Calculated mean nearest-neighbour distance and density of crystals of space group Ima2

In the table, calculated values of the mean nearest-neighbour distance and density are given for 8 crystals of space group Ima2. The calculations were performed with UPET 0.3.1 at the PET-OMAD-S level. The mean atomic mass was determined from the formula of each crystal, not from the calculations.

| crystal | mean nearest-neighbour distance (Å) | density (g/cm³) | mean atomic mass (u) |
|---|---|---|---|
| ZrHfAl | 2.7935 | 8.178 | 98.90 |
| SrTaP2I | 2.6107 | 5.842 | 91.48 |
| GaInSbAs | 2.5774 | 5.576 | 95.31 |
| SrTaP2Br | 2.5621 | 5.647 | 82.08 |
| CdHgSeS | 2.5619 | 6.596 | 106.01 |
| SrTaP2Cl | 2.4985 | 5.358 | 73.19 |
| ZrSnN2 | 2.0927 | 5.825 | 59.49 |
| TeSeO4 | 1.8089 | 4.848 | 45.09 |

The mean atomic mass and the density are found to rise together in most cases. Not every pair fits. For GaInSbAs the mean atomic mass is 95.31 u and the density is 5.576 g/cm³. For ZrSnN2 they are 59.49 u and 5.825 g/cm³. The density of GaInSbAs is lower, although its mean atomic mass is higher.

Heavier atoms and a lower density are both found for GaInSbAs relative to ZrSnN2. The explanation lies in the room the atoms take up: a volume per atom of 28.38 Å³ is obtained for GaInSbAs, compared with 16.96 Å³ for ZrSnN2. With density given by mean atomic mass over volume per atom, the volume difference determines the order. The density ranges from 4.848 g/cm³ for TeSeO4 to 8.178 g/cm³ for ZrHfAl.